Calculated formation energies of crystals of space group Pm that contain sulfur

The formation energies of 11 crystals of space group Pm that contain sulfur have been calculated with r2SCAN+D3(BJ), using GPAW 26.7.0. The results are collected in the following table. Unlike the other columns, the mean atomic mass follows directly from the formula.

<table>
<tr><th>crystal</th><th>formation energy (eV/atom)</th><th>mean atomic mass (u)</th></tr>
<tr><td>ReW3Te4S4</td><td>−0.385</td><td>114.7</td></tr>
<tr><td>Re4Te3SeS4</td><td>−0.266</td><td>111.2</td></tr>
<tr><td>W3MoTe2Se5S</td><td>−0.559</td><td>110.8</td></tr>
<tr><td>Re2Mo2Te5S3</td><td>−0.378</td><td>108.2</td></tr>
<tr><td>ReSeS</td><td>−0.400</td><td>99.1</td></tr>
<tr><td>LuTaSe2S2</td><td>−1.479</td><td>96.3</td></tr>
<tr><td>TaNbW2Se3S5</td><td>−1.007</td><td>86.6</td></tr>
<tr><td>In2SeS</td><td>−0.716</td><td>85.2</td></tr>
<tr><td>Hf2Sn2Se3S5</td><td>−1.103</td><td>82.6</td></tr>
<tr><td>Zr2Sn2Se3S5</td><td>−1.099</td><td>68.1</td></tr>
<tr><td>Ti2Sn2Se3S5</td><td>−0.941</td><td>60.9</td></tr>
</table>

Where the formation energy is higher, the mean atomic mass is mostly higher too. One exception is given by Ti2Sn2Se3S5, whose formation energy (−0.941 eV/atom) is higher than that of LuTaSe2S2 (−1.479 eV/atom) while its mean atomic mass (60.9 u) is lower than that of LuTaSe2S2 (96.3 u). A steady fall of the formation energy is found down the group in the series Ti2Sn2Se3S5 −0.941 eV/atom, Zr2Sn2Se3S5 −1.099 eV/atom, Hf2Sn2Se3S5 −1.103 eV/atom.